## Table of volume per atom and maximum atomic spin moment for crystals that contain yttrium

The table below lists 12 crystals that contain yttrium. For each crystal it gives the volume per atom and maximum atomic spin moment. All values were calculated with PBE+U in VASP.

| crystal | structure | volume per atom (Å³) | max. spin moment of an atom (μB) |
|---|---|---|---|
| LiYMn2F8 | I422 | 12.31 | 4.70 |
| La3YV4O16 | C222 | 15.14 | 0.00 |
| La3YMn2O8 | P4mm | 14.71 | 4.47 |
| YNi3B4O12 | R32 | 10.11 | 1.64 |
| YMn7O12 | Im-3 | 10.68 | 4.07 |
| Ba2YMn4O8 | Cmmm | 15.01 | 4.39 |
| Y4TiMn3O14 | R-3m | 11.55 | 3.18 |
| Y2CoGe2O8 | P1 | 12.17 | 2.69 |
| YMnO3 | P6_3cm | 12.87 | 3.93 |
| Y4Cr3O12 | R-3 | 11.22 | 2.10 |
| Y3CoO6 | Cmc2_1 | 13.48 | 2.98 |
| YCrF7 | P2_1 | 14.52 | 2.02 |

Which crystal has the largest volume per atom? The answer is La3YV4O16, with 15.14 Å³. The smallest volume per atom is found for YNi3B4O12, with 10.11 Å³. Next, compare the volume per atom with the maximum atomic spin moment. In this table, the two show no clear relation. The volume per atom hardly differs between La3YMn2O8 (14.71 Å³) and YCrF7 (14.52 Å³). The maximum atomic spin moment differs clearly: 4.47 μB for La3YMn2O8, 2.02 μB for YCrF7.